### Band gap and mean nearest-neighbour distance across crystals that contain gallium

Calculated values of band gap and mean nearest-neighbour distance for 16 crystals that contain gallium follow. All runs used LDA in CP2K 2026.2.

| crystal | structure | band gap (eV) | mean nearest-neighbour distance (Å) |
|---|---|---|---|
| GaIn2 | Cmcm | 0.00 | 3.0226 |
| GaIn7Sb8 | P-4m2 | 0.00 | 2.7710 |
| Ga2GeTe4 | R-3m | 0.00 | 2.7696 |
| MgTi2Ga | I-4m2 | 0.00 | 2.7482 |
| GaInGe2Se5 | P3m1 | 0.00 | 2.6510 |
| GaSi | I-4m2 | 0.00 | 2.5562 |
| GaIn3As4 | P3m1 | 0.00 | 2.5480 |
| GaInAs2 | Aem2 | 0.00 | 2.4802 |
| Al2GaInP4 | Pmm2 | 1.41 | 2.3656 |
| AgGaS2 | P-4m2 | 0.44 | 2.3320 |
| Ga2Cu2Se3S | C2 | 0.27 | 2.3024 |
| Sc3GaN4 | Pmmm | 0.33 | 2.1724 |
| Ga3InAsN3 | Cm | 0.00 | 2.0406 |
| Sc3GaO6 | R3 | 4.31 | 1.9920 |
| Ga3InCu4O8 | P-3m1 | 0.54 | 1.8810 |
| Al3GaO6 | R3 | 4.95 | 1.8571 |

The largest mean nearest-neighbour distance belongs to GaIn2, the smallest to Al3GaO6. The band gap tends to be smaller where the mean nearest-neighbour distance is larger.

Compare Al2GaInP4 and Ga3InAsN3: the mean nearest-neighbour distance is 2.3656 Å against 2.0406 Å, the band gap 1.41 eV against 0.00 eV, so Al2GaInP4 combines a larger mean nearest-neighbour distance with a band gap that is larger. The band gap of Ga3InCu4O8 is 0.54 eV, that of Al3GaO6 4.95 eV, although their mean nearest-neighbour distance is nearly the same (1.8810 Å against 1.8571 Å). As is usual for LDA, the calculated band gaps are expected to be smaller than measured ones. That a crystal appears here does not mean it can be made. Some exist only on paper, and these calculations do not decide the question.